The calculations used r2SCAN as implemented in the unnamed code. They were carried out for 13 crystals that contain tin. The table gives the resulting volume per atom and density. The mean atomic mass is not a result of the calculations. It follows from the formula. Limitation: the calculations say nothing about whether the crystals can be made. Some exist only on paper.

```
crystal,volume per atom (Å³),mean atomic mass (u),density (g/cm³)
In3Au2Sn (R3m),24.01,143,9.879
Ag2HgSnTe3S (Cc),31.46,119,6.267
CaCuAuSn2 (Cm),22.89,108,7.807
ZrPdSn (half-Heusler),21.41,105,8.178
SiSn3 (Fmm2),32.85,96,4.855
LiAg2Sn (Pm-3m),18.17,85,7.801
Zn2Sn3S5 (I4/mmm),22.29,65,4.821
Si2GeSn (P4/mmm),20.08,62,5.116
Si2Ge2SnC (P3m1),19.68,55,4.670
SiSn2N4 (P2_1/m),14.40,46,5.296
Sn2As2O7 (Fd-3m),12.22,45,6.168
MgSnN2 (R3m),14.06,43,5.049
Si7Sn (R3),19.75,39,3.313
```

- The volume per atom ranges from 12.22 Å³ for Sn2As2O7 to 32.85 Å³ for SiSn3.
- In most pairs of crystals, the one with the higher mean atomic mass also has the larger volume per atom.
- SiSn2N4 and Si7Sn go against this tendency. SiSn2N4 has the higher mean atomic mass, 46 u against 39 u. Yet its volume per atom is smaller, 14.40 Å³ against 19.75 Å³.